# Crystals of space group I-4m2: calculated density and formation energy

For this exercise we take 10 crystals of space group I-4m2 and tabulate their density and formation energy, values that were calculated with SevenNet-0 using SevenNet 0.13.0.

\begin{tabular}{lrr}
\hline
crystal & density (g/cm³) & formation energy (eV/atom) \\
\hline
LuAgSO & 7.9 & -1.53 \\
TiMoC & 6.7 & -0.64 \\
ErNbO4 & 6.0 & -3.06 \\
ZrVCoSi2 & 5.8 & -0.71 \\
In3SbAs2 & 5.4 & -0.18 \\
Ga3SbAs2 & 5.2 & -0.26 \\
In5AsP4 & 4.8 & -0.22 \\
ZrNbSi2O8 & 4.6 & -2.83 \\
CsLiAu2Cl6 & 4.0 & -0.92 \\
Al3SbAs2 & 3.8 & -0.38 \\
\hline
\end{tabular}

In this set of crystals, knowing the density tells us little about the formation energy. For the 3 crystals that contain oxygen, the density averages 6.2 g/cm³, whereas the remaining crystals have a mean of 5.1 g/cm³.